Calculated minimum direct gap, effective electron mass and effective hole mass of crystals with the half-Heusler structure

The values of minimum direct gap, effective electron mass and effective hole mass in this table are calculated, not measured. They come from LDA runs in PySCF for 7 crystals with the half-Heusler structure. r2SCAN was used for the preceding structure relaxation.

| crystal | minimum direct gap (eV) | electron mass (mₑ) | hole mass (mₑ) |
|---|---|---|---|
| TiPdGe | 1.477 | 1.169 | 0.841 |
| HfPdGe | 1.459 | 0.617 | 0.415 |
| ZrSO | 1.435 | 0.432 | 0.578 |
| ZrPdGe | 1.210 | 0.692 | 0.522 |
| HfRhP | 0.806 | 0.287 | 0.322 |
| NbTlPt | 0.724 | 0.160 | 0.200 |
| NbInPt | 0.559 | 0.134 | 0.189 |

A larger effective electron mass usually goes with a larger effective hole mass here. This is a tendency, not a strict rule. Compare HfPdGe with ZrSO. The effective electron mass of HfPdGe is larger, at 0.617 mₑ versus 0.432 mₑ. Its effective hole mass, at 0.415 mₑ versus 0.578 mₑ, is smaller all the same. TiPdGe 0.841 mₑ, ZrPdGe 0.522 mₑ, HfPdGe 0.415 mₑ: one element is replaced by the one below it in the same group. The effective hole mass goes down every time.